The table below lists the calculated effective electron mass, mean nearest-neighbour distance and formation energy of 19 crystals that contain silver. All values were obtained with r2SCAN in VASP 6.6.1.

```
crystal        structure  electron mass (mₑ)  mean nearest-neighbour distance (Å)  formation energy (eV/atom)
AgNbO3               R-3                1.81                                 2.00                     -2.1305
Ta8Ag2O21           C2/m                1.73                                 1.98                     -2.8104
ScAgSe2       P2_12_12_1                1.47                                 2.70                     -1.2690
ScAgS2             I-42d                0.92                                 2.48                     -1.2984
BaAg2O2         I4_1/amd                0.89                                 2.18                     -1.3152
ZrAlAgTe4            I-4                0.63                                 2.68                     -0.5393
AgPO3                R-3                0.42                                 1.83                     -1.5255
KScAg4O4           I-4m2                0.39                                 2.09                     -1.0481
CdAgHCO3           P-6m2                0.38                                 1.62                     -0.8368
CuAgSb2S4         Pmn2_1                0.37                                 2.38                     -0.2849
Cs2InAgCl4F2      I4/mmm                0.37                                 2.61                     -1.9653
CuAgSb2Se4        Pmn2_1                0.27                                 2.51                     -0.2331
Ag3Bi2SbS6         P-3m1                0.24                                 2.79                     -0.2759
ZnAg2GeS4          I-42m                0.18                                 2.33                     -0.4622
CuAg5As2S8            C2                0.14                                 2.31                     -0.1747
AlGaAg2Se4           I-4                0.13                                 2.47                     -0.6401
AlGa3Ag4Se8           C2                0.11                                 2.47                     -0.5898
InAgTeS       I2_12_12_1                0.09                                 2.60                     -0.4478
AlAgHg2Te4         I-42m                0.05                                 2.71                     -0.3150
```

The table points to an inverse tendency: the formation energy mostly declines as the effective electron mass grows. The trend fails for CuAgSb2S4 against AlGaAg2Se4: CuAgSb2S4 leads in effective electron mass (0.37 mₑ against 0.13 mₑ), but its formation energy is higher (-0.2849 eV/atom against -0.6401 eV/atom). Separating out the 6 crystals that contain oxygen gives an average effective electron mass of 0.94 mₑ for this group and 0.38 mₑ for all others.